Below you'll find 10 point defects in crystals that contain gallium with their density of states near the Fermi level and maximum atomic spin moment. These are calculated values. The method was PBEsol, run in VASP.

\begin{tabular}{lrrrr}
\hline
crystal & crystal structure & defect & DOS within 0.4 eV of the Fermi level (states/eV per atom) & max. spin moment of an atom (μB) \\
\hline
MnGaCo2 & Heusler & Ge-doped, cell of 32 atoms & 0.641 & 2.7 \\
GaFeCo2 & Heusler & Cd-doped, cell of 32 atoms & 0.509 & 2.7 \\
MnGa2Co & I4/mmm & Mn-on-Co antisite, cell of 32 atoms & 0.706 & 2.6 \\
MnGa & P4/mmm & 6.25\% Mo, +1.5\% biaxial strain in the (001) plane & 0.563 & 2.6 \\
GaFe3 & Cu3Au type & 25\% Zn & 0.701 & 2.3 \\
Hf6Ga2Fe & P-62m & Fe-on-Hf antisite (13-fold site), cell of 27 atoms & 0.974 & 2.3 \\
Ga2Fe6C & P4/mmm & 25\% Zn & 0.815 & 2.2 \\
GaCo3 & P6\_3/mmc & Li-doped, cell of 24 atoms & 1.288 & 1.4 \\
MnGa4 & Im-3m & C interstitial, cell of 31 atoms & 0.347 & 1.0 \\
ZrGaCo2 & Heusler & Al-doped, cell of 32 atoms & 0.600 & 0.6 \\
\hline
\end{tabular}

Sorting by maximum atomic spin moment doesn't bring the density of states near the Fermi level into any clear order. Li-doped GaCo3 has the highest density of states near the Fermi level in the table, at 1.288 states/eV per atom. The C interstitial in MnGa4 has the lowest, at 0.347 states/eV per atom. The mean density of states near the Fermi level is 0.564 states/eV per atom for the 4 crystals that contain manganese. It is 0.815 states/eV per atom for all others.